Here you find calculated entropy at 298 K, transverse speed of sound, elastic constant C12 and volume per atom for 9 crystals with the fluorite structure. The method is PET-OMAD-S, and the program is UPET 0.3.1.

```
crystal,entropy at 298 K (J/(K·mol of atoms)),transverse speed of sound (km/s),C12 (GPa),volume per atom (Å³)
VH2,9.8,3.0,147.16,6.0
SrH2,16.2,2.7,22.68,16.1
BaH2,19.6,2.3,20.69,20.2
CaF2,23.2,3.7,41.74,13.3
PtSi2,26.9,1.6,137.27,15.9
NiGe2,33.1,2.0,82.02,15.2
CaCl2,35.8,2.4,18.04,24.2
PdGe2,39.0,0.9,98.09,17.8
PtGe2,39.3,1.0,117.77,18.0
```

Of all crystals in the table, PtGe2 has the highest entropy at 298 K (39.3 J/(K·mol of atoms)). VH2 has the lowest entropy at 298 K (9.8 J/(K·mol of atoms)). Compare the transverse speed of sound and entropy at 298 K columns. Mostly, where the transverse speed of sound is higher, the entropy at 298 K is lower. Compare CaF2 (transverse speed of sound 3.7 km/s, entropy at 298 K 23.2 J/(K·mol of atoms)) with SrH2 (transverse speed of sound 2.7 km/s, entropy at 298 K 16.2 J/(K·mol of atoms)). CaF2 has the higher transverse speed of sound, yet the higher entropy at 298 K. CaCl2 and PtSi2 are also an exception. CaCl2 has the higher transverse speed of sound (2.4 km/s against 1.6 km/s). But its entropy at 298 K is higher: 35.8 J/(K·mol of atoms) against 26.9 J/(K·mol of atoms). Down one group, with all else fixed: NiGe2 33.1 J/(K·mol of atoms), PdGe2 39.0 J/(K·mol of atoms), PtGe2 39.3 J/(K·mol of atoms). The entropy at 298 K increases at each step.